### Comparing minimum direct gaps across crystals that contain antimony

Below, the table shows the minimum direct gaps of 17 crystals that contain antimony, as we calculate them with r2SCAN+rVV10 in VASP. For the geometry, we rely on a prior relaxation with PBEsol. The column for mean atomic mass needs no calculation, since the formula alone determines it.

| crystal | minimum direct gap (eV) | mean atomic mass (u) |
|---|---|---|
| Ca4SbPO (I4mm) | 1.6 | 47 |
| TaSbO5 (Cmcm) | 1.8 | 55 |
| Al4SbAs3 (Cm) | 1.4 | 57 |
| K3Sb (P6_3/mmc) | 0.8 | 60 |
| Mg2SbBr (P-6m2) | 0.6 | 63 |
| Al4Sb3As (P-43m) | 1.3 | 69 |
| Ga6Sb2AsP3 (Pm) | 0.3 | 69 |
| Ca2SbBr (P-6m2) | 1.7 | 70 |
| NaSb (P2_1/c) | 0.9 | 72 |
| Ga4SbAs2P (Pmm2) | 0.7 | 73 |
| Al2Ga3Sb3As2 (Cm) | 0.7 | 78 |
| Al5GaSb6 (Pm) | 1.2 | 78 |
| GaAlSb2 (R3m) | 0.7 | 85 |
| AlIn2Sb2P (Imm2) | 0.5 | 89 |
| AlIn4Sb3As2 (Cm) | 0.3 | 100 |
| BiSbTe3 (Pnma) | 0.6 | 143 |
| Tl3SbTe3 (R3m) | 0.4 | 160 |

Crystals with a larger minimum direct gap tend to have a lower mean atomic mass. Al5GaSb6 does not follow this trend. Its minimum direct gap is larger than that of Mg2SbBr (1.2 eV against 0.6 eV), but its mean atomic mass is higher (78 u against 63 u). GaAlSb2 and Ga6Sb2AsP3 also break the trend. The minimum direct gap of GaAlSb2 is larger (0.7 eV versus 0.3 eV), yet GaAlSb2 has a higher mean atomic mass, 85 u against 69 u.